## Crystals of four elements: effective hole mass, volume per atom and transverse speed of sound

Below are effective hole mass, volume per atom and transverse speed of sound for 11 crystals of four elements. Every value comes from PBEsol calculations done in VASP 6.6.1.

| crystal | structure | hole mass (mₑ) | volume per atom (Å³) | transverse speed of sound (km/s) |
|---|---|---|---|---|
| Cd4TeSeS2 | I-42m | 0.2 | 27.82 | 1.7 |
| Al2GaAs2P | Cm | 0.2 | 21.98 | 3.3 |
| MgZnAsI | P3m1 | 0.4 | 29.37 | 1.5 |
| Ca2ZrSnS6 | P2_1/c | 0.6 | 21.65 | 3.0 |
| BaHf2PbO6 | Pmm2 | 0.7 | 14.20 | 3.0 |
| KSr2AsCl2 | P-6m2 | 0.9 | 30.86 | 2.0 |
| BaSrCu4O4 | I-4m2 | 1.3 | 15.40 | 2.0 |
| SiGeSn2O8 | P2/m | 1.4 | 10.37 | 4.3 |
| ScZn2PN4 | I-4 | 1.4 | 11.25 | 3.8 |
| Li3NbTeS3 | R3m | 1.8 | 28.50 | 1.5 |
| Na4SiGeO6 | Cm | 3.7 | 13.42 | 3.2 |

As a rule, though with exceptions, the transverse speed of sound is lower in crystals whose volume per atom is larger. An exception is Al2GaAs2P against BaHf2PbO6. Its volume per atom is larger (21.98 Å³ against 14.20 Å³), yet its transverse speed of sound is higher (3.3 km/s against 3.0 km/s).